**Lattice parameter a and elastic constant C12 for a set of crystals of the CsCl type**

The table below lists the lattice parameter a and elastic constant C12 of 13 crystals of the CsCl type, as calculated with PET-OMat-S in UPET.

```
crystal,a (Å),C12 (GPa)
ZrRh,3.29,182.70
MnMo,2.99,176.45
NbMo,3.23,149.03
TiCu,3.08,112.95
TiRu,3.08,109.23
InCo,3.12,106.36
CoSn,3.15,103.57
HfRu,3.24,100.08
ZrRu,3.27,98.82
YAu,3.60,66.68
ErZn,3.54,44.05
GdZn,3.61,38.28
SrHg,4.01,16.38
```

- The elastic constant C12 and the lattice parameter a are seen to move in opposite directions in most cases, so that crystals with a higher elastic constant C12 tend to show a smaller lattice parameter a.
- An exception to this is found in ZrRh and InCo. The elastic constant C12 of ZrRh is higher (182.70 GPa against 106.36 GPa), yet its lattice parameter a is larger, at 3.29 Å compared with 3.12 Å.
- Of the crystals listed, ZrRh has the highest elastic constant C12 (182.70 GPa), while SrHg has the lowest elastic constant C12 (16.38 GPa).
- For TiRu 109.23 GPa, ZrRu 98.82 GPa, HfRu 100.08 GPa, the elastic constant C12 does not change in one direction as the varied element moves down its group.